Below are the electron affinity, band gap and ionisation energy of 9 films with (110) faces, each obtained from an HSE06 calculation in VASP 6.6.1. Structures: relaxed with PBE before these calculations.

| crystal | crystal structure | film | electron affinity (eV) | band gap (eV) | ionisation energy (eV) |
|---|---|---|---|---|---|
| Ga2BiSb(110) | I-42d | 8.9 Å | 3.764 | 0.80 | 4.56 |
| PbSe(110) | rock salt | 11.0 Å | 4.202 | 0.54 | 4.74 |
| GaSb(110) | zinc blende | 8.8 Å | 3.771 | 1.15 | 4.92 |
| InAs(110) | zinc blende | 8.7 Å | 3.895 | 1.40 | 5.29 |
| CaSe(110) | rock salt | 4.2 Å | 2.195 | 3.32 | 5.52 |
| MgZnO2(110) | P4/mmm | 8.6 Å | 2.851 | 2.79 | 5.64 |
| HgSe(110) | zinc blende | 20.0 Å | 5.301 | 0.51 | 5.81 |
| Al2AsP(110) | – | 8 Å, As at the surface | 4.063 | 1.89 | 5.95 |
| AlN(110) | zinc blende | 9.3 Å | 2.753 | 3.80 | 6.55 |

Where the electron affinity is larger, the band gap is usually smaller. Al2AsP(110) has a larger electron affinity than Ga2BiSb(110) (4.063 eV against 3.764 eV). Its band gap is nevertheless larger: 1.89 eV against 0.80 eV. Of all entries, AlN(110) shows the largest band gap (3.80 eV) and HgSe(110) the smallest band gap (0.51 eV).